This file covers 15 crystals that contain sulfur. Their minimum direct gap, mean nearest-neighbour distance and c-axis phonon-limited hole mobility at 300 K are results of calculations with r2SCAN in VASP 6.6.1, not measured values. The mobility also draws on other calculations: HSE06 bands from VASP, and GGA electron–phonon couplings from Quantum ESPRESSO. Mean atomic masses are derived from the formulas and do not depend on the calculations.

```
crystal            minimum direct gap (eV)  mean atomic mass (u)  mean nearest-neighbour distance (Å)  c-axis phonon-limited hole mobility at 300 K (cm²/(V s))
B2CS (I-42d)                           1.6                  16.4                                1.726                                                   1082.33
Be2SeS (P-4m2)                         3.2                  32.3                                2.155                                                    197.31
ZnBeS2 (I-42d)                         3.6                  34.6                                2.173                                                     53.29
Zn2BeSeS2 (I-4m2)                      3.0                  47.1                                2.266                                                     65.65
TiSnS4 (I-4)                           1.6                  49.1                                2.297                                                     25.09
AlAuS2 (R-3m)                          2.5                  72.0                                2.325                                                     51.59
GaAuS2 (R-3m)                          1.8                  82.7                                2.329                                                     64.30
ZnS (wurtzite)                         2.8                  48.7                                2.333                                                     28.41
MgZnS2 (R3m)                           3.0                  38.5                                2.362                                                      8.68
InAuS2 (R-3m)                          1.5                  94.0                                2.368                                                     47.27
Zn2CdSeS2 (I-4m2)                      1.8                  64.4                                2.403                                                     39.52
MgCdS2 (P-4m2)                         2.6                  50.2                                2.474                                                     17.01
InCdPS (R3m)                           1.1                  72.6                                2.536                                                     28.41
Ca2SeS (R-3m)                          3.4                  47.8                                2.895                                                     25.11
Ca2SeS (P4/mmm)                        2.7                  47.8                                2.913                                                     29.94
```

Within the table, the c-axis phonon-limited hole mobility at 300 K is highest for B2CS, at 1082.33 cm²/(V s), and lowest for MgZnS2, at 8.68 cm²/(V s). The c-axis phonon-limited hole mobility at 300 K and the mean nearest-neighbour distance broadly move in opposite directions: where the c-axis phonon-limited hole mobility at 300 K is higher, the mean nearest-neighbour distance is usually smaller.

The tendency does not hold for Ca2SeS (P4/mmm) and MgZnS2. Although the c-axis phonon-limited hole mobility at 300 K of Ca2SeS (P4/mmm) is higher (29.94 cm²/(V s) compared with 8.68 cm²/(V s)), its mean nearest-neighbour distance, 2.913 Å, is larger than that of MgZnS2, 2.362 Å. For AlAuS2 51.59 cm²/(V s), GaAuS2 64.30 cm²/(V s), InAuS2 47.27 cm²/(V s), where one element descends its group, the c-axis phonon-limited hole mobility at 300 K follows no single direction. Although their c-axis phonon-limited hole mobility at 300 K is almost equal, 25.09 cm²/(V s) for TiSnS4 and 25.11 cm²/(V s) for Ca2SeS (R-3m), the mean nearest-neighbour distance differs markedly: 2.297 Å against 2.895 Å.